Summary: elastic constant C11 and volume per atom of crystals of three elements

The table lists the elastic constant C11 and volume per atom of 9 crystals of three elements, which I calculated with SevenNet-l3i5 in SevenNet.

```
crystal         structure  C11 (GPa)  volume per atom (Å³)
VWN                   R3m        363                  11.4
LaNbO3   cubic perovskite        359                  13.7
Sc3AlO6                R3        319                  11.1
Zr2RuN3             P-3m1        315                  11.9
VGaC2                P3m1        275                  11.7
LiBiO2               R-3m        147                  13.8
Cr6As5P               R32        142                  15.7
HfTiBr6             Fm-3m         82                  36.3
TiSn3S8              R-3m         67                  23.5
```

HfTiBr6 has the largest volume per atom in the table (36.3 Å³), and Sc3AlO6 has the smallest volume per atom (11.1 Å³). The volume per atom and the elastic constant C11 tend to run against each other: a larger volume per atom mostly comes with a lower elastic constant C11. Compared with VGaC2, LaNbO3 has a larger volume per atom (13.7 Å³ against 11.7 Å³) and still an elastic constant C11 that is higher (359 GPa against 275 GPa). The volume per atom hardly separates LaNbO3 (13.7 Å³) from LiBiO2 (13.8 Å³), but the elastic constant C11 does, at 359 GPa and 147 GPa.